**Calculated Fermi velocity and density of states near the Fermi level of crystals of space group Pmm2**

For 6 crystals of space group Pmm2, we calculated the Fermi velocity and density of states near the Fermi level with optB88-vdW, using CP2K 2026.2. The results are collected in the table below. The crystal structures had been relaxed with PBE before these calculations. The mean atomic mass is not produced by the calculations but is fixed by the formula.

```
crystal  mean atomic mass (u)  mean Fermi velocity (×10⁵ m/s)  DOS within 0.2 eV of the Fermi level (states/eV per atom)
ZrMoPBr                 74.51                             4.3                                                      0.366
TaSnPbC                129.72                             5.1                                                      0.320
ScHf2Nb                123.71                             2.9                                                      0.947
TaGeSnC                 96.08                             4.6                                                      0.572
ZrWPBr                  96.49                             4.9                                                      0.325
HfTaSnC                122.54                             3.2                                                      0.662
```

Looking at the Fermi velocity, the largest value belongs to TaSnPbC (5.1 ×10⁵ m/s) and the smallest to ScHf2Nb (2.9 ×10⁵ m/s). Broadly, where the Fermi velocity is higher, the density of states near the Fermi level is lower. One exception is given by TaGeSnC and ZrMoPBr: the Fermi velocity is higher for TaGeSnC (4.6 ×10⁵ m/s) than for ZrMoPBr (4.3 ×10⁵ m/s), while the density of states near the Fermi level is higher for TaGeSnC (0.572 states/eV per atom) than for ZrMoPBr (0.366 states/eV per atom).